# Mean nearest-neighbour distance, formation energy and density in a set of crystals that contain niobium

The mean nearest-neighbour distance, formation energy and density shown for the following 16 crystals that contain niobium were obtained by calculation, with PBEsol as the method and the unnamed code as the code.

| crystal | structure | mean nearest-neighbour distance (Å) | formation energy (eV/atom) | density (g/cm³) |
|---|---|---|---|---|
| TaNb2In | P2/c | 2.791 | 0.1966 | 10.47 |
| TaNbAl6 | P4/mmm | 2.705 | −0.3773 | 5.79 |
| NbAl6Mo | P4/mmm | 2.688 | −0.3477 | 4.78 |
| Ti3NbCu2 | P4/mmm | 2.673 | −0.0200 | 6.75 |
| Nb3Al | Pm-3n | 2.648 | −0.1844 | 7.46 |
| Ta3NbSe8 | C2/m | 2.542 | −0.6451 | 8.21 |
| Nb3V3As2 | R32 | 2.508 | −0.4151 | 8.23 |
| Nb2SeC | Imm2 | 2.359 | −0.4804 | 8.08 |
| Ta8Nb2B5 | C2/m | 2.235 | −0.3651 | 13.09 |
| Ta5NbC6 | P-3m1 | 2.217 | −0.6775 | 13.51 |
| TiTaNbCN2 | P1 | 2.079 | −0.9938 | 9.01 |
| CaSc2NbO6 | R32 | 1.985 | −2.9793 | 4.37 |
| Li4TaNbVBiO12 | R3 | 1.908 | −2.2239 | 6.01 |
| Nb2O5 | I4/mmm | 1.905 | −2.5642 | 3.36 |
| NbSi4C5 | Imm2 | 1.900 | −0.0359 | 4.00 |
| TaNbAs2O10 | Pm | 1.820 | −1.7929 | 5.54 |

- Crystals with a larger mean nearest-neighbour distance tend to have a higher formation energy as well.
- The trend does not hold for Ta3NbSe8 and NbSi4C5. Although Ta3NbSe8 has a larger mean nearest-neighbour distance (2.542 Å versus 1.900 Å), its formation energy is lower, at −0.6451 eV/atom compared with −0.0359 eV/atom.
- The mean nearest-neighbour distance of Li4TaNbVBiO12, 1.908 Å, is close to the 1.900 Å of NbSi4C5. Their values of the formation energy are well apart, −2.2239 eV/atom and −0.0359 eV/atom.